The table lists 11 crystals with the cubic perovskite structure with their lattice parameter a and degree of spin polarisation near the Fermi level. We calculate all values with PBE in VASP.

```
crystal	a (Å)	degree of spin polarisation (%)
AlRuO3	3.70	22.9
BaIrO3	4.08	23.4
FeBiTe3	5.16	30.9
InFeO3	3.80	50.2
BiFeO3	3.86	59.6
LaFeTe3	5.21	64.8
YCoO3	3.73	72.3
SrCoO3	3.84	75.2
LaCoO3	3.83	79.6
KFeF3	4.16	100.0
NdGaO3	3.88	100.0
```

Compare the degree of spin polarisation near the Fermi level with the lattice parameter a. No clear trend links them in this set.